The elastic constant C12, elastic constant C33, mean nearest-neighbour distance and Debye temperature of crystals of space group I-4m2

The table below lists the elastic constant C12, elastic constant C33, mean nearest-neighbour distance and Debye temperature of 12 crystals of space group I-4m2, which we calculate with PBEsol in VASP 6.6.1.

| crystal | C12 (GPa) | C33 (GPa) | mean nearest-neighbour distance (Å) | elastic Debye temperature (K) |
|---|---|---|---|---|
| HfNiRuSi2 | 158.18 | 353.71 | 2.42 | 441.75 |
| HfGe2SnO8 | 73.43 | 433.30 | 1.81 | 514.80 |
| LaNbGe2O8 | 58.93 | 398.77 | 1.84 | 485.28 |
| Zn3Be2Se4S | 33.11 | 108.62 | 2.31 | 340.15 |
| Si5Ge | 32.19 | 150.11 | 2.36 | 551.10 |
| Ga2InP3 | 30.18 | 120.29 | 2.39 | 373.90 |
| MgScSe2I | 29.36 | 90.20 | 2.65 | 191.44 |
| Cd2HgTe2Se | 27.91 | 54.11 | 2.74 | 156.07 |
| Ga3As2P | 25.58 | 116.71 | 2.41 | 361.63 |
| GaB2SbAs2 | 24.84 | 183.12 | 2.21 | 452.06 |
| Si3Ge5Sn2 | 24.27 | 112.13 | 2.46 | 345.29 |
| KLiHgTe2 | 6.87 | 38.16 | 3.03 | 130.63 |

The table shows a general tendency for the mean nearest-neighbour distance to decrease as the elastic constant C33 increases, although not in every case. Compared with Zn3Be2Se4S, HfNiRuSi2 has a higher elastic constant C33, 353.71 GPa against 108.62 GPa, but a mean nearest-neighbour distance that is larger, 2.42 Å against 2.31 Å. The mean nearest-neighbour distance ranges from 1.81 Å for HfGe2SnO8 to 3.03 Å for KLiHgTe2.